Calculated band gaps of crystals that contain nitrogen

This table collects r2SCAN+rVV10 results for the band gaps of 10 crystals that contain nitrogen. I performed the calculations with VASP. Before these calculations, I relaxed the crystal structures with a different method, PBEsol. The column of mean atomic masses reflects only the composition given by each formula, not the calculations.

| crystal | structure | band gap (eV) | mean atomic mass (u) |
|---|---|---|---|
| NaN3 | C2/m | 4.327 | 16 |
| NaNO3 | R-3c | 3.553 | 17 |
| Al6GaBN8 | F-43m | 3.747 | 22 |
| LaN3O6 | R3m | 2.600 | 28 |
| Sc2AlGaN4 | Cm | 1.408 | 30 |
| YGa2N3 | Cmc2_1 | 2.880 | 45 |
| ScInN2 | P3m1 | 1.579 | 47 |
| Ge3Sn3N8 | P-6 | 1.160 | 49 |
| Nb2CN | R-3m | 0.000 | 53 |
| NbMoN2 | P-6m2 | 0.000 | 54 |

In general, the mean atomic mass is lower where the band gap is larger, although the trend is not strict. Compare Al6GaBN8 and NaNO3. The band gap of Al6GaBN8 is larger (3.747 eV against 3.553 eV), but its mean atomic mass is higher (22 u against 17 u), contrary to the tendency.